Values: minimum direct gap and volume per atom of 6 crystals that contain gallium, obtained from rMS-RPBEl calculations run in VASP. The column of mean atomic mass is taken from the formula alone.

| crystal | structure | minimum direct gap (eV) | volume per atom (Å³) | mean atomic mass (u) |
|---|---|---|---|---|
| Ga2BP3 | Imm2 | 1.473 | 17.291 | 40.5 |
| GaAgO2 | R-3m | 1.891 | 12.376 | 52.4 |
| GaBN2 | P3m1 | 3.395 | 8.706 | 27.1 |
| Ga2AsP | P-4m2 | 1.211 | 21.965 | 61.3 |
| GaN | zinc blende | 1.721 | 11.508 | 41.9 |
| AlGa4P4N | R3m | 0.461 | 18.545 | 44.4 |

Of all entries, GaBN2 has the largest minimum direct gap, at 3.395 eV, while AlGa4P4N has the smallest, at 0.461 eV. In most pairs of crystals, the one with the larger volume per atom has the smaller minimum direct gap.

Compare GaAgO2 and GaN: the volume per atom is 12.376 Å³ against 11.508 Å³, so larger for GaAgO2, but the minimum direct gap of GaAgO2, 1.891 eV, is larger than the 1.721 eV of GaN. For the 3 crystals that contain phosphorus, the minimum direct gap averages 1.048 eV. For the others it averages 2.336 eV.